Table of change in volume per atom and distance to the site's neighbours for indium-doped crystals

The following change in volume per atom and distance to the site's neighbours of 10 indium-doped crystals were calculated with the unnamed code at the PBEsol level.

| crystal | crystal structure | defect | change in volume (%) | mean distance to neighbours (Å) |
|---|---|---|---|---|
| AlBiO3 | R3c | In-doped, cell of 40 atoms | 4.053 | 2.1110 |
| ZrO2 | Pca2_1 | In-doped, cell of 24 atoms | 1.224 | 2.2301 |
| Ag2HgSiS4 | I-42m | In-doped, cell of 32 atoms | 0.900 | 2.6118 |
| BaSi2 | P4_332 | In-doped, cell of 24 atoms | 2.465 | 2.6213 |
| ZnCu | R-3m | In-doped, cell of 32 atoms | 2.135 | 2.6838 |
| PtSi | Pnma | In-doped, cell of 32 atoms | 2.108 | 2.7636 |
| Cu2HgSiTe4 | I-42m | In-doped, cell of 32 atoms | 0.950 | 2.8766 |
| MgTe | R3m | In-doped, cell of 42 atoms | 1.044 | 2.9559 |
| ThGeSe | I4/mmm | In-doped, cell of 30 atoms | 0.813 | 3.0342 |
| GeSn4Te4Se | Cm | In-doped, cell of 30 atoms | −0.686 | 3.1403 |

The distances to the site's neighbours span 2.1110 Å (In-doped AlBiO3) to 3.1403 Å (In-doped GeSn4Te4Se). As a rule, though not strictly, the change in volume per atom falls as the distance to the site's neighbours rises in this table. The tendency does not hold for In-doped PtSi and In-doped Ag2HgSiS4. With a larger distance to the site's neighbours (2.7636 Å against 2.6118 Å), In-doped PtSi still has a larger change in volume per atom (2.108 % against 0.900 %). The same deviation occurs for In-doped BaSi2 and In-doped ZrO2. With a distance to the site's neighbours of 2.6213 Å against 2.2301 Å, In-doped BaSi2 has the larger distance to the site's neighbours, while its change in volume per atom (2.465 %) is larger than that of In-doped ZrO2 (1.224 %). For the 3 crystals that contain tellurium, the mean distance to the site's neighbours comes to 2.9909 Å, while the other crystals give 2.5794 Å.